Table of lattice parameter a, density and band gap for crystals of space group P-62m that contain chlorine

The table listed the lattice parameter a, density and band gap of 6 crystals of space group P-62m that contain chlorine, calculated with PBEsol in VASP 6.6.1.

\begin{tabular}{lrrr}
\hline
crystal & a (Å) & density (g/cm³) & band gap (eV) \\
\hline
BaCl2 & 8.02 & 4.05 & 4.39 \\
Ba2SrCl6 & 7.92 & 3.98 & 4.24 \\
Y3CCl5 & 7.67 & 3.74 & 0.94 \\
SrCl2 & 7.65 & 3.56 & 4.65 \\
Mg4AsBr3Cl2 & 7.50 & 3.05 & 1.98 \\
Mg4AsCl5 & 7.48 & 2.33 & 2.47 \\
\hline
\end{tabular}

The largest lattice parameter a was calculated for BaCl2, at 8.02 Å, and the smallest lattice parameter a for Mg4AsCl5, at 7.48 Å. Every crystal held the same place in the order of density as in the order of lattice parameter a.